### Calculated density, volume per atom and minimum direct gap of crystals of three elements

The density, volume per atom and minimum direct gap shown here for 10 crystals of three elements come from PBEsol calculations run in Quantum ESPRESSO 7.5.

```
crystal,structure,density (g/cm³),volume per atom (Å³),minimum direct gap (eV)
TiGeO4,Pmmm,5.17,9.88,1.4
ZrHf3O8,I-42m,9.54,10.95,4.5
ScInN2,P4/nmm,6.58,11.84,0.5
Na2Sb4O11,R-3c,5.77,12.00,0.9
RbNbO3,cubic perovskite,5.77,13.03,2.0
GaBP2,P3m1,3.80,15.57,1.0
HfPbN2,P4/nmm,10.83,15.86,0.6
Al2GaP3,I-4m2,2.95,20.31,1.7
Al3Sb2As,Imm2,4.11,26.91,1.1
MgCd2Se3,I-4m2,4.89,27.52,1.1
```

Knowing the density of a crystal here doesn't tell you much about its minimum direct gap. For the 4 crystals that contain oxygen, the mean minimum direct gap comes to 2.2 eV. The remaining crystals average 1.0 eV. Among these, ZrHf3O8 has the largest minimum direct gap (4.5 eV) and ScInN2 has the smallest minimum direct gap (0.5 eV).